This table holds calculated values of the surface energy, work function and density of states near the Fermi level for 11 films with (11-20) faces that contain bismuth. All calculations used PBEsol and were run in GPAW.

| crystal | crystal structure | film | surface energy (J/m²) | work function (eV) | DOS within 0.2 eV of the Fermi level (states/eV per atom) |
|---|---|---|---|---|---|
| ZnInNiBi(11-20) | P3m1 | 8.6 Å | 0.857 | 4.350 | 0.60 |
| CuBi(11-20) | NiAs type | 6.5 Å | 0.754 | 4.428 | 0.55 |
| AuSnBi(11-20) | P3m1 | 6.3 Å | 0.637 | 4.330 | 0.52 |
| SrZrBi2(11-20) | R-3m | 6.5 Å | 0.801 | 3.613 | 0.91 |
| PdBi(11-20) | NiAs type | 4.3 Å | 0.689 | 3.795 | 0.56 |
| InNi2AuBi(11-20) | P3m1 | 4.4 Å | 1.053 | 4.521 | 0.68 |
| ZnSnBi2(11-20) | R3m | 6.9 Å | 0.406 | 4.519 | 0.58 |
| NiPdBi2(11-20) | P-3m1 | 8.4 Å | 0.874 | 4.418 | 0.59 |
| In2Bi(11-20) | P-6m2 | 10.9 Å | 0.394 | 4.084 | 0.48 |
| Ga2BiAs(11-20) | R3m | 6.4 Å | 0.481 | 4.593 | 0.13 |
| Bi(11-20) | R-3m | 13.6 Å | 0.487 | 4.036 | 0.31 |

The highest surface energy belongs to InNi2AuBi(11-20), at 1.053 J/m². The lowest belongs to In2Bi(11-20), at 0.394 J/m². As a rule, the density of states near the Fermi level tends to be higher where the surface energy is higher. Against the tendency, the density of states near the Fermi level of AuSnBi(11-20) is lower than that of ZnSnBi2(11-20) (0.52 states/eV per atom against 0.58 states/eV per atom), even though AuSnBi(11-20) has the higher surface energy (0.637 J/m² against 0.406 J/m²). The tendency also fails for NiPdBi2(11-20) and SrZrBi2(11-20). Although the surface energy of NiPdBi2(11-20) (0.874 J/m²) is higher than that of SrZrBi2(11-20) (0.801 J/m²), the density of states near the Fermi level of NiPdBi2(11-20) (0.59 states/eV per atom) is lower than that of SrZrBi2(11-20) (0.91 states/eV per atom). The 3 crystals that contain nickel have a mean surface energy of 0.928 J/m², the others one of 0.581 J/m².